UPET was used with PET-OMat-S for all entries. The table holds density, elastic constant C11 and lattice parameter a. It covers 8 crystals of space group P-62m that contain selenium.

```
crystal   density (g/cm³)  C11 (GPa)  a (Å)
V3As2Se3             6.30     159.41  7.066
Lu3Sc5Se             6.16      86.04  8.500
K5LiSe3              2.23      27.58  8.792
K5AgSe3              2.64      27.19  8.939
Tl5AgSe3             7.72      26.18  8.817
K5CuSe3              2.51      26.05  8.755
Rb5AgSe3             3.34      21.01  9.282
Cs5AgSe3             3.87      20.42  9.650
```

There is an inverse trend here. Where the lattice parameter a is larger, the elastic constant C11 is mostly lower. K5AgSe3 and K5CuSe3 break this trend. K5AgSe3 has the larger lattice parameter a of the two, 8.939 Å against 8.755 Å. Yet its elastic constant C11 is higher: 27.19 GPa against 26.05 GPa. V3As2Se3 has the highest elastic constant C11 in the table, at 159.41 GPa. Cs5AgSe3 has the lowest, at 20.42 GPa. Split the table into two groups. The 4 crystals that contain silver have a mean elastic constant C11 of 23.70 GPa. The rest average 74.77 GPa.